Crystals that contain nitrogen: elastic constant C44 and Debye temperature

This table collects calculated values for 10 crystals that contain nitrogen. The properties shown are elastic constant C44 and Debye temperature, and every value comes from PBEsol calculations in the unnamed code.

```
crystal          C44 (GPa)  elastic Debye temperature (K)
TaNb3CN3 (P3m1)       36.5                         372.75
Al4PN3 (P3m1)         63.3                         711.37
Al3AsN2 (I-4m2)       83.0                         513.43
Sc2AlGaN4 (I-4)       98.6                         537.95
WMoN2 (P-6m2)        119.0                         570.45
TiVN (P4/nmm)        129.9                         729.17
Hf3CN2 (P-3m1)       206.5                         534.28
VMoN2 (P-6m2)        208.1                         872.81
Ti3CN2 (P-3m1)       223.2                         964.62
TiMo3CN3 (P3m1)      255.8                         843.21
```

The elastic constant C44 spans a range from 36.5 GPa for TaNb3CN3 up to 255.8 GPa for TiMo3CN3. These are the lowest and highest values in the table. As a rule, crystals with a higher elastic constant C44 also have a higher Debye temperature, though the rule does not hold in every case. Hf3CN2 does not follow this pattern. Its elastic constant C44 of 206.5 GPa is higher than the 63.3 GPa of Al4PN3, yet its Debye temperature, 534.28 K, is lower than that of Al4PN3 (711.37 K). It is instructive to compare Hf3CN2 with VMoN2. Their elastic constant C44 is almost the same (206.5 GPa and 208.1 GPa), yet the Debye temperature is 534.28 K for Hf3CN2 and 872.81 K for VMoN2.